### Crystals of three elements: band gap, elastic constant C12 and mean nearest-neighbour distance

Calculated with RPBE in GPAW 26.7.0, the band gap, elastic constant C12 and mean nearest-neighbour distance of 10 crystals of three elements are collected in the table below.

| crystal | band gap (eV) | C12 (GPa) | mean nearest-neighbour distance (Å) |
|---|---|---|---|
| GaAlSb2 (P-4m2) | 0.316 | 14.92 | 2.7167 |
| SiGeSn2 (P-4m2) | 0.000 | 16.99 | 2.6729 |
| Al2SbAs (P-4m2) | 0.751 | 19.40 | 2.5792 |
| Al2InAs3 (P3m1) | 0.626 | 33.93 | 2.5263 |
| GaAlAs2 (P-4m2) | 0.794 | 20.45 | 2.5068 |
| Al2GaAs3 (P3m1) | 0.901 | 36.00 | 2.5044 |
| Al3As2P (P3m1) | 1.541 | 40.90 | 2.4496 |
| Al2AsP (R3m) | 1.533 | 42.59 | 2.4281 |
| NbVC2 (P4/mmm) | 0.000 | 196.51 | 2.1782 |
| ZnCuH3 (cubic perovskite) | 0.000 | 69.79 | 1.9355 |

Crystals with a larger mean nearest-neighbour distance mostly have a lower elastic constant C12. Compare Al2InAs3 and GaAlAs2. Although the mean nearest-neighbour distance of Al2InAs3 is larger (2.5263 Å against 2.5068 Å), its elastic constant C12 (33.93 GPa) is higher than the 20.45 GPa of GaAlAs2. Of the entries, 7 contain aluminium, and their mean elastic constant C12 is 29.74 GPa, compared with 94.43 GPa for the remaining crystals. Among these crystals, NbVC2 has the highest elastic constant C12, at 196.51 GPa, while GaAlSb2 has the lowest, at 14.92 GPa.